We calculate the density and maximum zone-centre phonon frequency without LO shift of 10 crystals that contain thallium with PET-OMAD-S, using UPET, and collect the results in the table below. The column with the mean atomic mass follows from the formula and does not depend on the calculations.

| crystal | density (g/cm³) | mean atomic mass (u) | max. phonon at Γ, no LO shift (cm⁻¹) |
|---|---|---|---|
| Li3TlH8N4 (I-4) | 2.9 | 18.08 | 3396 |
| MgTlH3 (cubic perovskite) | 6.1 | 46.34 | 1169 |
| Tl2AgBiCl6 (Fm-3m) | 5.3 | 93.83 | 292 |
| TlPI4 (Cmmm) | 5.3 | 123.83 | 257 |
| TlAsI4 (Cmmm) | 5.3 | 131.15 | 171 |
| TlPbBr3 (I4/mcm) | 5.9 | 130.26 | 160 |
| TlPbBr3 (R-3c) | 5.9 | 130.26 | 152 |
| TlAgTe (Pnma) | 9.0 | 146.62 | 145 |
| TlSbI4 (Cmmm) | 5.2 | 138.96 | 142 |
| TlBiI4 (Cmmm) | 5.5 | 153.49 | 118 |

As the maximum zone-centre phonon frequency without LO shift rises, the mean atomic mass tends to fall. TlAsI4 and TlPbBr3 (R-3c) go against the tendency. The maximum zone-centre phonon frequency without LO shift of TlAsI4 is higher (171 cm⁻¹, compared with 152 cm⁻¹), and still its mean atomic mass is higher: 131.15 u compared with 130.26 u.